For 18 crystals of three elements, the minimum direct gaps were calculated with vdW-DF-cx, using Quantum ESPRESSO 7.5. The results are collected in the table that follows. The geometries were not optimised in these calculations but taken from an earlier relaxation with PBEsol. The mean atomic mass in the table is not a result of the calculations. It follows directly from the chemical formula.

| crystal | structure | minimum direct gap (eV) | mean atomic mass (u) |
|---|---|---|---|
| GaBO3 | R-3c | 4.2 | 26 |
| HfTiO4 | Pc | 2.5 | 48 |
| KAuF6 | R-3m | 2.3 | 44 |
| ZnCd2S3 | P3m1 | 1.1 | 64 |
| KAsF6 | R-3m | 5.0 | 29 |
| Cd5SeS4 | Cm | 0.8 | 77 |
| W3MoO12 | I4mm | 0.4 | 52 |
| BaZrS3 | Pnma | 0.9 | 65 |
| Na3SbS4 | I-43m | 1.8 | 40 |
| HfNiSn | half-Heusler | 1.1 | 119 |
| Mg2ZnO3 | I4/mmm | 3.5 | 27 |
| Li5BrCl4 | Immm | 5.7 | 26 |
| CdPbS2 | Pmmn | 1.5 | 96 |
| Zn2TeSe | Pmn2_1 | 0.8 | 84 |
| Bi2SeO2 | I4/mmm | 1.5 | 106 |
| ZnPbS2 | Pmmn | 1.1 | 84 |
| Si5GeSn2 | Cmm2 | 0.2 | 56 |
| Cd2TeSe | Pmn2_1 | 0.3 | 108 |

Among these crystals, Li5BrCl4 has the largest minimum direct gap, at 5.7 eV, and Si5GeSn2 the smallest, at 0.2 eV. As a rule, though not without exceptions, the mean atomic mass falls as the minimum direct gap rises. The trend fails for Bi2SeO2 against W3MoO12: Bi2SeO2 leads in minimum direct gap (1.5 eV against 0.4 eV), but its mean atomic mass is higher (106 u against 52 u). A further departure from the trend concerns HfNiSn and Si5GeSn2. Although the minimum direct gap of HfNiSn is larger, at 1.1 eV compared with 0.2 eV, its mean atomic mass is higher, with 119 u against 56 u for Si5GeSn2.